# Values of defect formation energy, maximum shift of a host atom, density of states near the Fermi level and outward shift of the neighbours for a set of point defects in crystals that contain cobalt

Here we have 11 point defects in crystals that contain cobalt. For each one the table gives the defect formation energy, maximum shift of a host atom, density of states near the Fermi level and outward shift of the neighbours. These are calculated values, from PBE runs in VASP 6.6.1.

| crystal | crystal structure | defect | defect formation energy (eV) | max. shift of a host atom (Å) | DOS within 0.4 eV of the Fermi level (states/eV per atom) | mean outward shift of neighbours (Å) |
|---|---|---|---|---|---|---|
| CoNi2Si6 | P-3m1 | Ni vacancy, cell of 35 atoms | 2.4 | 0.136 | 0.3 | -0.109 |
| Co2NiSi6 | P-3m1 | Si vacancy (next to 3 Co, 1 Ni and 6 Si), cell of 35 atoms | 2.1 | 0.104 | 0.3 | -0.007 |
| CoRh | R-3m | Co-on-Rh antisite, cell of 32 atoms | -0.2 | 0.046 | 1.4 | -0.033 |
| Ti3Co3Si2Ge | P-62m | Ti-on-Si antisite, cell of 27 atoms | 2.7 | 0.192 | 0.7 | 0.100 |
| Al3Co | P4/mmm | Co vacancy, cell of 31 atoms | 1.4 | 0.130 | 0.5 | -0.033 |
| Fe2Co3Pt3 | P-4m2 | Fe-on-Co antisite (next to 4 Co, 4 Fe and 4 Pt), cell of 32 atoms | 0.0 | 0.046 | 0.9 | 0.017 |
| TaNbCo6 | P4/mmm | Nb-on-Ta antisite, cell of 32 atoms | 0.2 | 0.002 | 1.1 | -0.002 |
| Co3NiSi8 | Pm-3m | Ni-on-Co antisite, cell of 24 atoms | 0.2 | 0.027 | 0.2 | 0.027 |
| YCoIrSi2 | I-4m2 | Y-on-Co antisite, cell of 25 atoms | 2.7 | 0.276 | 0.5 | 0.276 |
| TaNbCo4 | F-43m | Nb-on-Ta antisite, cell of 24 atoms | 0.2 | 0.009 | 1.5 | 0.002 |
| CoAgAs4 | P2_1/c | Co vacancy, cell of 23 atoms | 1.7 | 1.657 | 0.4 | -0.217 |

In this table, knowing the defect formation energy of a crystal tells you little about its outward shift of the neighbours. The two are not clearly linked. Start with the extremes. The Y-on-Co antisite in YCoIrSi2 has the largest outward shift of the neighbours in the table, at 0.276 Å. The Co vacancy in CoAgAs4 has the smallest, at -0.217 Å. These are neutral defects. Their energies are given for atoms exchanged with the pure elements.